Here we turn to 12 crystals that contain zinc. Their mean nearest-neighbour distance, density and band gap, as listed in the table, come from calculations with PBE performed in VASP.

```
crystal,structure,mean nearest-neighbour distance (Å),density (g/cm³),band gap (eV)
MgZnAl4O8,F-43m,1.94,3.963,4.3
Sr2ZnB2O6,C2/m,1.68,4.539,3.7
ZnSiN2,Pna2_1,1.83,4.772,3.2
Ca4ZnO5,I4/m,2.31,3.796,3.0
Zn2BrN,Pnma,2.08,4.956,2.0
MgZnO2,I-42d,1.99,4.116,1.9
Mg4ZnS5,C2/m,2.59,3.047,1.9
MgZn7O8,R3m,2.00,5.118,0.8
MgZn6CdO8,Pm,2.01,5.283,0.7
Zn3Al5Au4,P-42m,2.61,8.274,0.0
Zn5Se2S3,Imm2,2.40,5.051,0.0
MnZnBe4,F-43m,2.27,4.547,0.0
```

Broadly speaking, band gap and mean nearest-neighbour distance move in opposite directions: the crystals whose band gap is larger mostly show a smaller mean nearest-neighbour distance. Counter to this trend, the band gap of Ca4ZnO5 (3.0 eV) is larger than that of MgZn7O8 (0.8 eV), and yet the mean nearest-neighbour distance of Ca4ZnO5 (2.31 Å) is larger than that of MgZn7O8 (2.00 Å). A further exception is provided by Mg4ZnS5 and MnZnBe4. Although Mg4ZnS5 has the larger band gap (1.9 eV against 0.0 eV), its mean nearest-neighbour distance is larger than that of MnZnBe4 (2.59 Å against 2.27 Å).

With PBE, calculated band gaps usually fall below the measured values.